### Calculated surface energy and mean nearest-neighbour distance of films with (11-20) faces

For 9 films with (11-20) faces, the table gives surface energy and mean nearest-neighbour distance as calculated with SevenNet-l3i5 in SevenNet.

| crystal | crystal structure | film | surface energy (J/m²) | mean nearest-neighbour distance (Å) |
|---|---|---|---|---|
| La2ScAlO6(11-20) | R-3 | 5.6 Å | 0.916 | 1.9908 |
| MnCdTe2(11-20) | R3m | 6.9 Å | 0.237 | 2.7294 |
| Na3LiS4(11-20) | P-6m2 | 6.5 Å | 0.319 | 2.4172 |
| Mg3SeO2(11-20) | P-3m1 | 8.3 Å | 0.401 | 2.1701 |
| WMoN2(11-20) | P3m1 | 8.8 Å | 1.215 | 1.9753 |
| CoAgAs2(11-20) | P-3m1 | 3.8 Å | 0.708 | 2.3889 |
| GaN(11-20) | wurtzite | 4.8 Å | 1.612 | 1.8910 |
| InSb(11-20) | wurtzite | 7.0 Å | 0.277 | 2.8445 |
| AlBiO3(11-20) | R3c | 5.4 Å | 0.741 | 1.9013 |

Crystals with a higher surface energy mostly have a smaller mean nearest-neighbour distance, though not without exceptions. Compare La2ScAlO6(11-20) with AlBiO3(11-20): La2ScAlO6(11-20) has the higher surface energy, 0.916 J/m² against 0.741 J/m², and still its mean nearest-neighbour distance (1.9908 Å) is larger than that of AlBiO3(11-20) (1.9013 Å). InSb(11-20) shows the largest mean nearest-neighbour distance here (2.8445 Å), GaN(11-20) the smallest (1.8910 Å).